We report the band gap, electron affinity and surface energy of 7 films that contain selenium. All values were obtained from PBEsol calculations performed with VASP.

```
crystal,crystal structure,film,band gap (eV),electron affinity (eV),surface energy (J/m²)
MgCdSe2(11-20),R3m,6.4 Å,1.99,3.85,0.45
Cd5SeS4(100),Imm2,8.3 Å,1.60,4.33,0.40
ZnSe(10-10),P6_3mc,6.9 Å,1.56,4.06,0.46
CdHgTeSe(11-20),P3m1,6.7 Å,1.27,4.23,0.20
Pb5Te2Se3(100),C2/m,12.7 Å,0.92,3.91,0.40
HfTiSe4(010),Pc,12.9 Å,0.55,5.20,0.97
HgSe(110),zinc blende,13.1 Å,0.22,5.02,0.20
```

No consistent trend connects the surface energy with the band gap in the present data.